# Crystals of two elements: density of states near the Fermi level, density and volume per atom

Below are the density of states near the Fermi level, density and volume per atom of 8 crystals of two elements. The values come from AM05 calculations done in ABINIT 10.8.3, not from measurement.

| crystal | structure | DOS within 0.2 eV of the Fermi level (states/eV per atom) | density (g/cm³) | volume per atom (Å³) |
|---|---|---|---|---|
| ZrN | NiAs type | 0.3 | 7.4 | 11.75 |
| WP | WC type | 0.4 | 12.6 | 14.20 |
| MoP | WC type | 0.4 | 7.5 | 14.07 |
| AlNi | CsCl type | 0.4 | 6.0 | 11.77 |
| TaAl | WC type | 0.5 | 10.3 | 16.75 |
| AlW | WC type | 0.6 | 11.5 | 15.21 |
| AgMo | Cmmm | 0.7 | 10.8 | 15.74 |
| TiAl | P4/mmm | 0.9 | 3.9 | 15.81 |

The highest density of states near the Fermi level belongs to TiAl, at 0.9 states/eV per atom. The lowest belongs to ZrN, at 0.3 states/eV per atom. As a rule, the volume per atom tends to be larger where the density of states near the Fermi level is higher. Compare AgMo and TaAl: AgMo has a higher density of states near the Fermi level, 0.7 states/eV per atom against 0.5 states/eV per atom, and still its volume per atom of 15.74 Å³ is smaller than the 16.75 Å³ of TaAl.